Crystals that contain indium and their calculated formation energy and volume per atom

The table below lists the formation energy and volume per atom of 7 crystals that contain indium, calculated at the PBEsol level with Quantum ESPRESSO. The mean atomic mass given in the table follows from the composition alone and does not depend on the calculations.

| crystal | structure | formation energy (eV/atom) | volume per atom (Å³) | mean atomic mass (u) |
|---|---|---|---|---|
| InCuSi2O6 | R3 | -2.0602 | 9.758 | 33.05 |
| InBN2 | P3m1 | 0.0202 | 10.331 | 38.41 |
| Ba2In2O5 | I4/mmm | -1.9471 | 16.840 | 64.92 |
| Ba2In2O5 | Pmm2 | -2.0486 | 16.624 | 64.92 |
| GaIn2As3 | I-4m2 | -0.2164 | 26.340 | 87.35 |
| GaInBi2 | P3m1 | 0.0866 | 34.821 | 150.63 |
| InAgAu4 | R3 | -0.1075 | 17.412 | 168.43 |

The volume per atom and the mean atomic mass tend to increase together, so that crystals whose volume per atom is larger mostly show a higher mean atomic mass. For GaIn2As3 and InAgAu4 the tendency does not hold. With 26.340 Å³, the volume per atom of GaIn2As3 is larger than the 17.412 Å³ of InAgAu4, yet its mean atomic mass, 87.35 u, is lower than 168.43 u. The 3 crystals that contain oxygen have a mean volume per atom of 14.407 Å³, while the remaining ones average 22.226 Å³.